Each row of the table corresponds to one of 10 crystals that contain oxygen and gives its density, Debye temperature, Poisson's ratio and volume per atom. The values were calculated with SevenNet-l3i5 using SevenNet 0.13.0.

| crystal | density (g/cm³) | elastic Debye temperature (K) | Poisson's ratio | volume per atom (Å³) |
|---|---|---|---|---|
| BaGeO3 (cubic perovskite) | 6.754 | 544 | 0.2120 | 12.68 |
| HfSe2O6 (P2_1/c) | 4.743 | 249 | 0.2662 | 16.82 |
| Na3LiB4O8 (P1) | 2.021 | 441 | 0.2996 | 12.69 |
| LuScSi2O7 (C2) | 4.792 | 542 | 0.3076 | 12.23 |
| ZrTeO4 (Cmmm) | 5.577 | 466 | 0.3198 | 14.03 |
| Na8NbGaO8 (C2/m) | 2.812 | 297 | 0.3500 | 15.57 |
| RuBiO3 (R3c) | 9.286 | 296 | 0.3691 | 12.80 |
| LaTi2BiO6 (P4/mmm) | 7.225 | 352 | 0.3764 | 12.40 |
| SiGePb2O8 (I-4) | 7.690 | 276 | 0.3853 | 11.57 |
| NaAu7O4 (C2/m) | 11.274 | 105 | 0.4440 | 17.99 |

Looking at the density and the Poisson's ratio side by side, the two tend to increase together: a higher density mostly comes with a higher Poisson's ratio. One departure from this trend is BaGeO3: its density of 6.754 g/cm³ is higher than that of Na8NbGaO8 (2.812 g/cm³), yet its Poisson's ratio, 0.2120, is lower than the 0.3500 of Na8NbGaO8. The Poisson's ratio ranges from 0.2120 for BaGeO3 up to 0.4440 for NaAu7O4. Calculations of this kind do not show whether all of these crystals can actually be made, and some of them exist only on paper.